Table of band gaps for crystals of space group R3c

I calculated the band gaps of 8 crystals of space group R3c with RPBE, using GPAW, and put the results in the table below. All geometries had been relaxed with PBE before I ran these calculations. I didn't compute the mean atomic mass. It is simply worked out from the formula.

```
crystal  band gap (eV)  mean atomic mass (u)
RuBiO3            0.00                  71.6
BiFeO3            0.00                  62.6
GaInS3            0.25                  56.1
LiTaO3            3.75                  47.2
GaInO3            1.60                  46.5
ScGaO3            3.70                  32.5
LiNbO3            3.52                  29.6
AlGaO3            3.71                  28.9
```

The band gap and the mean atomic mass run against each other fairly well: a larger band gap mostly means a lower mean atomic mass, with some exceptions. It doesn't hold for every pair. For LiTaO3 I get a band gap of 3.75 eV and a mean atomic mass of 47.2 u, for LiNbO3 a band gap of 3.52 eV and a mean atomic mass of 29.6 u, so LiTaO3 has the larger band gap but its mean atomic mass is higher. I find almost equal band gap values for LiTaO3 and AlGaO3, 3.75 eV and 3.71 eV, but a clear gap in the mean atomic mass, 47.2 u against 28.9 u.